# Survey of gap between filled and empty levels and distance to the site's neighbours across nickel-doped crystals

For 9 nickel-doped crystals, the gap between filled and empty levels and distance to the site's neighbours were calculated with r2SCAN+rVV10 using the unnamed code, and the results are collected in the table below.

```
crystal,crystal structure,defect,gap between filled and empty levels (eV),mean distance to neighbours (Å)
LiAuF6,R-3,"Ni-doped, cell of 32 atoms",0.042,1.759
GaInO3,P6_3/mmc,"Ni-doped, cell of 40 atoms",0.000,1.909
HgO,P3_221,"Ni-doped, cell of 24 atoms",0.730,1.944
SiC,P3m1,"Ni-doped, cell of 70 atoms",0.000,1.949
CdSiP2,I-42d,"Ni-doped, cell of 32 atoms",0.000,2.175
Cu2ZnSnS4,I-4,"Ni-doped, cell of 40 atoms",0.000,2.223
Ge,P6_3/mmc,"Ni-doped, cell of 48 atoms",0.000,2.273
RhP2,P2_1/c,"Ni-doped, cell of 36 atoms",0.000,2.309
HfS2,CdI2 type,"Ni-doped, cell of 27 atoms",0.543,2.342
```

Within this set, knowing the gap between filled and empty levels of a crystal says little about its distance to the site's neighbours. The distance to the site's neighbours ranges from 1.759 Å for Ni-doped LiAuF6 up to 2.342 Å for Ni-doped HfS2.